### Calculated Poisson's ratio, Young's modulus and transverse speed of sound for a set of crystals that contain arsenic

The table below collects the Poisson's ratio, Young's modulus and transverse speed of sound of 17 crystals that contain arsenic, all of which were calculated at the PET-OMAD-S level with UPET 0.3.1.

```
crystal	structure	Poisson's ratio	Young's modulus (GPa)	transverse speed of sound (km/s)
Ca6AsPCl6	P4/mmm	0.2301	70.2	3.33
NiAsS	P2_13	0.2701	164.6	3.23
Ga5SbAsP3	R3m	0.2707	92.6	2.76
Ga6As5N	P31m	0.2718	103.3	2.72
Al3SbAs3P	Pm	0.2826	69.5	2.55
AlGa2In3As6	C222	0.2872	74.8	2.36
Mg2Ge2SbAs2P	C2	0.3190	57.9	2.32
Ga2In3As5	Cm	0.2852	72.3	2.26
PdAsSe	P2_13	0.3434	96.7	2.16
AlIn7Sb3As2P3	Pm	0.3013	63.1	2.16
MgSnAs2	I-42d	0.3165	53.8	2.15
In5SbAs4	Imm2	0.2964	60.8	2.04
In6Sb3As2P	P31m	0.3112	53.1	1.91
In4BSb4As	R3m	0.3134	54.7	1.90
Cu3AsSe4	P-43m	0.3795	50.8	1.79
SbAs3Te5Se	Cm	0.2878	49.4	1.72
Mg4Ag4Sb3As	P-43m	0.4170	32.4	1.37
```

The highest Poisson's ratio in the set belongs to Mg4Ag4Sb3As (0.4170), and the lowest to Ca6AsPCl6 (0.2301). In most of these crystals a higher Poisson's ratio is matched by a lower transverse speed of sound, although this holds as a tendency rather than a rule. A counterexample is provided by PdAsSe, whose Poisson's ratio is higher than that of SbAs3Te5Se (0.3434 against 0.2878) while its transverse speed of sound is higher (2.16 km/s against 1.72 km/s). For the 3 crystals that contain magnesium, the mean Poisson's ratio comes to 0.3508, and for the remaining crystals to 0.2950.